Computed mean nearest-neighbour distance and surface energy for a set of films with (010) faces

Here the calculated mean nearest-neighbour distance and surface energy are shown for 12 films with (010) faces. The values come from SevenNet-l3i5 calculations carried out in SevenNet.

```
crystal	crystal structure	film	mean nearest-neighbour distance (Å)	surface energy (J/m²)
YGe(010)	Cmcm	5.4 Å	2.8168	0.755
VPt2(010)	Immm	9.4 Å	2.6726	2.016
Zr2ZnNiGe2(010)	Immm	7.7 Å	2.5859	1.531
Cd3TeSeS(010)	Cm	4.4 Å	2.5585	0.194
AlGaIn2As4(010)	Cm	6.2 Å	2.5218	0.519
ZnAl2Ga2Pt(010)	R3m	4.2 Å	2.5090	0.931
NiPdSi2(010)	Pmn2_1	10.7 Å	2.3524	1.268
Zr2Hf3C5(010)	Immm	9.3 Å	2.2606	1.817
Ni2SiGe(010)	P2_1/m	3.4 Å	2.2461	0.962
NbGaO4(010)	P2/c	16.7 Å	1.9226	0.961
TiIrO4(010)	Cmmm	6.5 Å	1.9052	0.638
TiO2(010)	Pbca	9.2 Å	1.8470	0.783
```

The highest surface energy in the table belongs to VPt2(010) (2.016 J/m²), and the lowest to Cd3TeSeS(010) (0.194 J/m²). In this table, the surface energy and the mean nearest-neighbour distance show no clear relation to each other.